# Crystals that contain barium: calculated elastic constant C12, Young's modulus and elastic constant C44

Consider the 9 crystals that contain barium in the table below, whose elastic constant C12, Young's modulus and elastic constant C44 have been obtained from PET-OMAD-S calculations run in UPET. The mean atomic mass in the table is not a result of the calculations but follows directly from the formula.

| crystal | C12 (GPa) | mean atomic mass (u) | Young's modulus (GPa) | C44 (GPa) |
|---|---|---|---|---|
| BaCaPd4Sb4 (I4/mmm) | 52.9 | 109.01 | 67.18 | 17.6 |
| BaPdAs (P-6m2) | 76.0 | 106.22 | 51.21 | 22.0 |
| Ba3GeSe4 (P4/mmm) | 42.9 | 100.06 | 54.37 | 12.7 |
| BaICl (P4/nmm) | 18.5 | 99.89 | 30.85 | 10.9 |
| BaRu2As2 (I4/mmm) | 62.5 | 97.86 | 99.86 | 34.1 |
| BaNaAs (P-6m2) | 36.6 | 78.41 | 33.35 | 9.2 |
| BaLaAl4 (P6/mmm) | 18.8 | 64.03 | 62.11 | 28.7 |
| BaAl2 (P4/nmm) | 10.7 | 63.76 | 54.81 | 21.7 |
| Ba2YNbO6 (Fm-3m) | 68.2 | 55.25 | 195.76 | 62.0 |

As a rule, though not without exceptions, a higher Young's modulus goes together with a higher elastic constant C44 in this table. One exception is BaCaPd4Sb4 compared with BaPdAs. Its Young's modulus of 67.18 GPa exceeds the 51.21 GPa of BaPdAs, while its elastic constant C44 of 17.6 GPa is lower than the 22.0 GPa of BaPdAs.